## Distance to the site's neighbours and change in volume per atom of point defects in crystals that contain oxygen

This table covers 17 point defects in crystals that contain oxygen. Its columns give the distance to the site's neighbours and change in volume per atom, computed with MACE-MPA-0 using MACE 0.3.16.

| crystal | crystal structure | defect | mean distance to neighbours (Å) | change in volume (%) |
|---|---|---|---|---|
| Sr4Sb2O | I4/mmm | 5% Bi | 2.45 | -0.6 |
| Ta2O5 | Cmmm | 10% H | 1.97 | -0.3 |
| MgZnO2 | P3m1 | 5.56% N, +0.8% biaxial strain in the (0001) plane | 1.99 | 0.2 |
| Ba2ZrSnO6 | Fm-3m | N-doped, cell of 40 atoms | 2.08 | 0.2 |
| CeO2 | fluorite | N-doped, cell of 24 atoms | 2.35 | 0.3 |
| LaGd3O6 | Pm | N-doped, cell of 30 atoms | 2.86 | 0.3 |
| KTaO3 | cubic perovskite | 8.33% N | 1.99 | 0.8 |
| SrTiO3 | P4/mmm | 5.56% N, +1% biaxial strain in the (001) plane | 1.90 | 0.9 |
| KSrVO4 | Pnma | Pb-doped, cell of 28 atoms | 2.69 | 1.1 |
| MgAl2O4 | Imma | 6.25% F | 2.10 | 1.4 |
| TiSiO4 | Cmmm | Nb-doped, cell of 24 atoms | 1.99 | 1.5 |
| YZnGaO4 | R3m | Ag-doped, cell of 28 atoms | 2.27 | 2.3 |
| SiO2 | rutile | 12.5% H | 1.84 | 2.5 |
| AlGaO3 | Cm | 16.7% Sn | 2.10 | 2.5 |
| CdO | zinc blende | 25% Y | 2.17 | 2.5 |
| GeSnO4 | Cmmm | Cl-doped, cell of 24 atoms | 2.41 | 6.4 |
| TiO | P-62m | 16.7% Pb | 2.60 | 18.0 |

Now compare the distance to the site's neighbours with the change in volume per atom. In this table there is no clear relation between them.